**Minimum direct gaps of crystals that contain fluorine**

Calculations with PW91 in FLEUR give the minimum direct gaps of the 7 crystals that contain fluorine listed here. Before these calculations, the structures were relaxed with a different method, r2SCAN. Mean atomic masses are given for reference. They follow from the chemical formulas and are not results of the calculations.

```
crystal,structure,minimum direct gap (eV),mean atomic mass (u)
PbClF,P4/nmm,3.44,87
PbF2,Pnma,4.56,82
BaCdPF,P4/nmm,1.13,75
BaZnAsF,P4/nmm,0.24,74
BaClF,P4/nmm,5.44,64
SrClF,P4/nmm,5.93,47
MgF2,rutile,7.25,21
```

Among these crystals, the minimum direct gap is largest for MgF2 and smallest for BaZnAsF, at 7.25 eV and 0.24 eV respectively. Crystals with a larger minimum direct gap tend to have a lower mean atomic mass. PbClF and BaZnAsF go against this tendency. The minimum direct gap of PbClF is larger (3.44 eV against 0.24 eV), while its mean atomic mass is higher: 87 u against 74 u.